Computed maximum shift of a host atom and defect formation energy across point defects in crystals that contain scandium

The table lists the maximum shift of a host atom and defect formation energy of 20 point defects in crystals that contain scandium. All values were calculated with SevenNet-0 in SevenNet.

\begin{tabular}{lrrrr}
\hline
crystal & crystal structure & defect & max. shift of a host atom (Å) & defect formation energy (eV) \\
\hline
Y2Sc3N5 & C2/m & Sc interstitial, cell of 31 atoms & 1.963 & 3.84 \\
Sc2SeO2 & I4/mmm & Se interstitial, cell of 26 atoms & 1.135 & 0.49 \\
Sc2O3 & C2/m & O interstitial, cell of 31 atoms & 0.697 & 1.77 \\
LuSc2F9 & Cmmm & F vacancy (site 3 of 4), cell of 23 atoms & 0.367 & 5.75 \\
YSc3O6 & R3 & Y vacancy, cell of 39 atoms & 0.324 & 11.57 \\
ScZrHg6 & P-6m2 & Sc-on-Hg antisite (site 1 of 2), cell of 24 atoms & 0.318 & -0.84 \\
Sc3BiTe3Se2S & – & Te vacancy (next to 3 Sc), sheet, cell of 19 atoms & 0.286 & 1.73 \\
YSc2Al3N6 & C2/m & N vacancy (site 2 of 2), cell of 35 atoms & 0.260 & 3.42 \\
ScAl2GaO6 & R3 & Al vacancy (site 1 of 2), cell of 39 atoms & 0.248 & 11.96 \\
ScIr2 & cubic Laves & Ir-on-Sc antisite, cell of 24 atoms & 0.225 & 1.01 \\
ScAgSn & P-62m & Sc-on-Sn antisite (next to 6 Ag and 3 Sc), cell of 27 atoms & 0.220 & 1.21 \\
ScGaCu2O4 & P-3m1 & Sc-on-Cu antisite, cell of 32 atoms & 0.195 & -2.60 \\
LuScB2O6 & R-3 & Lu vacancy, cell of 39 atoms & 0.167 & 13.97 \\
CuScO2 & R-3m & O vacancy, cell of 27 atoms & 0.154 & 4.97 \\
SrSc2O4 & Cmcm & O vacancy (next to 4 Sc), cell of 41 atoms & 0.148 & 7.19 \\
ScInN2 & R-3m & N vacancy, cell of 27 atoms & 0.137 & 2.66 \\
YSc2InN4 & P2/m & Y vacancy, cell of 31 atoms & 0.134 & 6.48 \\
YScAl4N6 & Cm & N vacancy (site 2 of 4), cell of 35 atoms & 0.101 & 5.07 \\
Y2ScInN4 & R3m & Sc-on-Y antisite (site 2 of 2), cell of 32 atoms & 0.101 & -0.40 \\
ScIn3N4 & P4/mmm & In-on-Sc antisite, −3\% biaxial strain in the (001) plane, cell of 32 atoms & 0.066 & 4.61 \\
\hline
\end{tabular}

Top of the range in maximum shift of a host atom: the Sc interstitial in Y2Sc3N5, 1.963 Å. Bottom: the In-on-Sc antisite in ScIn3N4, 0.066 Å. The maximum shift of a host atom gives no useful guide to the defect formation energy for these crystals. The maximum shift of a host atom hardly separates the Y vacancy in YSc3O6 (0.324 Å) from the Sc-on-Hg antisite in ScZrHg6 (0.318 Å). The defect formation energy does, at 11.57 eV and -0.84 eV. Defect energies here are for neutral defects. Atoms are exchanged with the pure elements.